## Silicon vacancies and their calculated maximum atomic spin moment and maximum gap near the Fermi level

I used VASP with HSE06 to calculate the maximum atomic spin moment and maximum gap near the Fermi level of 7 silicon vacancies, and the table lists the results. Before these calculations, I relaxed the crystal structures with PBEsol.

```
crystal,crystal structure,defect,max. spin moment of an atom (μB),max. gap near the Fermi level (eV)
SiO2,P4_12_12,"Si vacancy, cell of 23 atoms",0.837,3.7
SnSiO4,Cmmm,"Si vacancy, +2% biaxial strain in the (001) plane, cell of 23 atoms",0.677,1.8
Si5GeN8,I-4,"Si vacancy (site 2 of 2), cell of 27 atoms",0.512,2.6
TiSiO4,Cmmm,"Si vacancy, cell of 23 atoms",0.957,1.6
Si3N4,P6_3/m,"Si vacancy, cell of 27 atoms",0.778,4.2
ZrHfSi2O8,I-4,"Si vacancy (site 2 of 2), cell of 23 atoms",0.693,3.3
Si3Ge3N8,R3,"Si vacancy, cell of 27 atoms",0.569,1.8
```

I find no clear connection between the maximum atomic spin moment and the maximum gap near the Fermi level of these crystals. Of the crystals in the table, the Si vacancy in Si3N4 has the largest maximum gap near the Fermi level (4.2 eV) and the Si vacancy in TiSiO4 the smallest (1.6 eV).